# Calculated Poisson's ratio and formation energy of crystals of four elements

I computed the Poisson's ratio and formation energy of 11 crystals of four elements at the PET-MAD-S 1.6 level with UPET 0.3.1, and the table below summarizes the values.

| crystal | structure | Poisson's ratio | formation energy (eV/atom) |
|---|---|---|---|
| AlIn3Sb3As | R3m | 0.2990 | -0.267 |
| Sn6Te3Se2S | C2/m | 0.2755 | -0.336 |
| Ga2InAsP2 | P3m1 | 0.2618 | -0.402 |
| AlGaAsN | Pmm2 | 0.2672 | -0.473 |
| TiCu4GeS6 | Cm | 0.3615 | -0.674 |
| Y2GaBP4 | Pm | 0.2467 | -0.824 |
| MgCd2Te2Se | P3m1 | 0.3386 | -0.831 |
| MgCd2TeS2 | Cc | 0.3512 | -0.973 |
| ScAl4InN6 | C2/m | 0.2177 | -1.225 |
| Cs2CdPbBr6 | Fm-3m | 0.3105 | -1.602 |
| ZrHfVN3 | P-3m1 | 0.2553 | -1.679 |

The Poisson's ratio ranges from 0.2177 for ScAl4InN6 to 0.3615 for TiCu4GeS6. I could not identify a clear trend linking the Poisson's ratios to the formation energies in this set. The 3 crystals that contain cadmium have a mean Poisson's ratio of 0.3334, compared with 0.2731 for the others.